Calculated change in volume per atom and distance to the site's neighbours of point defects in crystals that contain lithium

Listed here are change in volume per atom and distance to the site's neighbours for 20 point defects in crystals that contain lithium. They were obtained from calculations with UPET at the PET-MAD-S 1.6 level.

| crystal | crystal structure | defect | change in volume (%) | mean distance to neighbours (Å) |
|---|---|---|---|---|
| Li2AlAg | F-43m | Zn-doped, cell of 32 atoms | -0.3 | 2.71 |
| Li4Mg2SiSn | Cmm2 | As-doped, cell of 32 atoms | -1.8 | 3.06 |
| LiCuAu | Imma | 12.5% Al | -0.2 | 3.04 |
| Li | hcp | W-doped, cell of 48 atoms | -3.4 | 2.86 |
| Li4ZnH3N3 | Imm2 | Ga-doped, cell of 44 atoms | 0.2 | 1.98 |
| LiTi2Ag | P4mm | 25% Hf | 3.3 | 3.00 |
| LiZn | Fd-3m | Cd-doped, cell of 32 atoms | 1.9 | 2.74 |
| LiAg3 | I4/mmm | 16.7% Ni | -6.6 | 2.78 |
| Li4Ga2PdPt | R3m | Si-doped, cell of 32 atoms | -1.0 | 2.54 |
| LiPd2Ge | Heusler | 12.5% Al | -0.3 | 2.60 |
| LiPt2 | cubic Laves | 25% Bi | 3.9 | 3.18 |
| KNaLi6Pb2O8 | P1 | Cd-doped, cell of 36 atoms | 4.0 | 2.17 |
| Li2Ga4PtRh | R-3m | In-doped, +2% biaxial strain in the (0001) plane, cell of 32 atoms | 0.6 | 2.91 |
| LiLaSb2 | P4/nmm | Ca-doped, cell of 32 atoms | -0.2 | 3.45 |
| Li2ZnGe | F-43m | Cu-doped, cell of 32 atoms | -1.3 | 2.57 |
| LiFeP | P4/nmm | 12.5% Sb | 4.0 | 2.47 |
| LiInO | P4/mmm | 25% Mg, −1.5% biaxial strain in the (001) plane | 3.2 | 2.05 |
| LiAl | Fd-3m | 6.25% Zn | -1.1 | 2.67 |
| LiZnSb | P6_3mc | In-doped, cell of 24 atoms | 3.2 | 2.93 |
| Ca2LiMg | Heusler | Sr-doped, cell of 32 atoms | 1.1 | 3.52 |

In these data the change in volume per atom is not a useful indicator of the distance to the site's neighbours. Of the crystals listed, Sr-doped Ca2LiMg has the largest distance to the site's neighbours, at 3.52 Å, and Ga-doped Li4ZnH3N3 the smallest, at 1.98 Å.